# Electron affinity, band gap and ionisation energy for films that contain oxygen

Calculated values of electron affinity, band gap and ionisation energy follow for 11 films that contain oxygen. Method: MS2. Program: VASP 6.6.1. Geometries come from an earlier relaxation with PBE.

\begin{tabular}{lrrrrr}
\hline
crystal & crystal structure & film & electron affinity (eV) & band gap (eV) & ionisation energy (eV) \\
\hline
GeSnO4(100) & P-42\_1m & 9.3 Å & 6.450 & 1.800 & 8.2 \\
HfSiO4(010) & Cmmm & 13.1 Å & 5.575 & 1.808 & 7.4 \\
ZnSnO3(100) & C2/m & 10.4 Å & 5.150 & 1.745 & 6.9 \\
Ge2N2O(010) & Cmc2\_1 & 11.7 Å & 4.829 & 1.951 & 6.8 \\
CaMoO4(001) & I4\_1/a & 11.6 Å & 4.176 & 3.472 & 7.6 \\
ZrTiO4(100) & I-4m2 & 5.9 Å & 3.876 & 2.891 & 6.8 \\
MgO(110) & rock salt & 6.0 Å & 2.678 & 2.155 & 4.8 \\
Al2O3(100) & C2/m & 17.4 Å & 2.374 & 4.628 & 7.0 \\
LaAuO2(11-20) & R-3m & 7.8 Å & 1.819 & 2.613 & 4.4 \\
BaO2(001) & I4/mmm & 13.8 Å & 1.812 & 2.747 & 4.6 \\
Ba2HfO4(001) & I4/mmm & 20.4 Å & 0.725 & 2.981 & 3.7 \\
\hline
\end{tabular}

Of the crystals listed, Al2O3(100) has the largest band gap (4.628 eV). The smallest belongs to ZnSnO3(100) (1.745 eV). Crystals with a larger band gap mostly have a smaller electron affinity. CaMoO4(001) goes against this. Its band gap is larger than that of LaAuO2(11-20) (3.472 eV against 2.613 eV), yet its electron affinity is larger (4.176 eV against 1.819 eV).